### Volume per atom and minimum direct gap of crystals that contain oxygen

Calculations with revPBE in GPAW 26.7.0 supply the volume per atom and minimum direct gap of 9 crystals that contain oxygen, which the following table sets side by side. We take the mean atomic mass straight from each formula rather than from the calculations.

```
crystal,structure,mean atomic mass (u),volume per atom (Å³),minimum direct gap (eV)
ZrHfO4,P-4m2,55.6,11.61,4.33
SrZrO3,cubic perovskite,45.4,14.70,3.66
MgO,wurtzite,20.2,12.49,3.41
NaNbO3,Amm2,32.8,13.01,3.25
ZrTiSn2O6,P4mm,47.3,14.96,2.21
GeO2,Fd-3m,34.9,22.09,2.10
BaTiO3,cubic perovskite,46.6,13.34,1.90
NaCoO2,R-3m,28.5,9.95,0.99
GeSn3O8,Cmmm,46.4,11.98,0.60
```

ZrHfO4 has the largest minimum direct gap in the table, 4.33 eV, while GeSn3O8 has the smallest, 0.60 eV. The mean atomic masses scatter without a clear trend when we order the crystals by minimum direct gap. Among the crystals, 3 contain zirconium. Their mean minimum direct gap is 3.40 eV, against 2.04 eV for all the others.